# Density of states near the Fermi level and minimum optical phonon frequency of crystals of space group F-43m

Calculated values of density of states near the Fermi level and minimum optical phonon frequency are given below for 10 crystals of space group F-43m. All were obtained with LDA using GPAW 26.7.0.

| crystal | DOS within 0.2 eV of the Fermi level (states/eV per atom) | min. optical phonon at Γ (cm⁻¹) |
|---|---|---|
| Fe2CoGe | 0.5 | 223.78 |
| TaW2Mo | 0.4 | 173.58 |
| LiMgRhSn | 0.4 | 152.28 |
| TaNbRuW | 0.6 | 148.78 |
| LiMgPdSn | 0.3 | 134.16 |
| TaRuW2 | 0.7 | 131.67 |
| LiZnPtSn | 0.3 | 123.18 |
| Li2AuSn | 0.2 | 122.18 |
| LiMgAgSn | 0.2 | 119.93 |
| MgCuPdSn | 0.2 | 93.75 |

The minimum optical phonon frequency is mostly higher where the density of states near the Fermi level is higher. This tendency is not followed by TaRuW2 and TaW2Mo. Although TaRuW2 has the higher density of states near the Fermi level (0.7 states/eV per atom against 0.4 states/eV per atom), its minimum optical phonon frequency is lower (131.67 cm⁻¹ against 173.58 cm⁻¹). A mean density of states near the Fermi level of 0.3 states/eV per atom is found for the 6 crystals that contain tin, compared with 0.6 states/eV per atom for the remainder.